## Mean nearest-neighbour distance, work function and density of states near the Fermi level for a set of films with (010) faces

Below are 14 films with (010) faces with their mean nearest-neighbour distance, work function and density of states near the Fermi level. The values come from calculations with PBEsol, run in VASP.

\begin{tabular}{lrrrrr}
\hline
crystal & crystal structure & film & mean nearest-neighbour distance (Å) & work function (eV) & DOS within 0.2 eV of the Fermi level (states/eV per atom) \\
\hline
Ca3Au(010) & Pnma & 9.7 Å & 2.9849 & 2.69 & 0.909 \\
WMo(010) & Cmme & 8.9 Å & 2.6578 & 4.78 & 0.808 \\
TiNbMo2(010) & Imm2 & 6.6 Å & 2.6395 & 4.61 & 1.319 \\
TiGe2(010) & – & 11 Å, Ge at the surface & 2.5944 & 4.62 & 0.536 \\
ZrSi(010) & Pnma & 7.5 Å & 2.5395 & 3.60 & 0.466 \\
PtGe(010) & Pnma & 3.7 Å & 2.5319 & 4.96 & 0.297 \\
TaNbAsP(010) & Imm2 & 10.2 Å & 2.5118 & 4.67 & 0.561 \\
ZrTiSi2(010) & P2\_1/m & 5.5 Å & 2.4860 & 3.94 & 0.547 \\
VWSi3Ge(010) & Amm2 & 4.5 Å & 2.4855 & 4.56 & 0.968 \\
IrRuGe2(010) & Pmn2\_1 & 17.6 Å & 2.4774 & 4.80 & 0.485 \\
PdSi(010) & Pnma & 5.2 Å & 2.3858 & 4.65 & 0.397 \\
CoNiGe2(010) & Pmn2\_1 & 10.5 Å & 2.3330 & 4.74 & 0.801 \\
Co2P(010) & Pnma & 3.5 Å & 2.1617 & 4.90 & 1.754 \\
Ti2Mo2CN(010) & Imm2 & 6.3 Å & 2.0140 & 4.00 & 0.953 \\
\hline
\end{tabular}

The largest value of the density of states near the Fermi level is 1.754 states/eV per atom, for Co2P(010). The smallest is 0.297 states/eV per atom, for PtGe(010). In this table, the density of states near the Fermi level does not follow the work function in any clear way. For TiNbMo2(010), the work function is 4.61 eV and the density of states near the Fermi level is 1.319 states/eV per atom. For PdSi(010), they are 4.65 eV and 0.397 states/eV per atom. So the work function matches closely, but the density of states near the Fermi level clearly differs.